Calculated distance to the site's neighbours and maximum gap near the Fermi level for gallium-doped crystals

For each of 7 gallium-doped crystals, the table gives the distance to the site's neighbours and maximum gap near the Fermi level as calculated with PBE in the unnamed code.

| crystal | crystal structure | defect | mean distance to neighbours (Å) | max. gap near the Fermi level (eV) |
|---|---|---|---|---|
| SiO2 | C2 | Ga-doped, cell of 24 atoms | 1.8433 | 5.2 |
| Al2O3 | C2/m | Ga-doped, cell of 40 atoms | 1.8538 | 4.2 |
| MgZnO2 | P3m1 | Ga-doped, cell of 36 atoms | 1.9103 | 1.7 |
| Si3SnO8 | Immm | Ga-doped, cell of 48 atoms | 1.9755 | 3.2 |
| BeCdSn2P4 | I-4 | Ga-doped, cell of 32 atoms | 2.3979 | 0.8 |
| Cd2TeSe | P-4m2 | Ga-doped, cell of 32 atoms | 2.6864 | 0.2 |
| ZnCdTe2 | R3m | Ga-doped, cell of 28 atoms | 2.7550 | 0.5 |

The largest maximum gap near the Fermi level in the table belongs to Ga-doped SiO2 (5.2 eV), the smallest to Ga-doped Cd2TeSe (0.2 eV). Where the distance to the site's neighbours is larger, the maximum gap near the Fermi level is mostly smaller.

Against this trend, Ga-doped Si3SnO8 has a maximum gap near the Fermi level of 3.2 eV, which is larger than the 1.7 eV of Ga-doped MgZnO2, although its distance to the site's neighbours of 1.9755 Å is larger than the 1.9103 Å of Ga-doped MgZnO2. The 3 crystals that contain cadmium have a mean maximum gap near the Fermi level of 0.5 eV, the others a mean of 3.6 eV.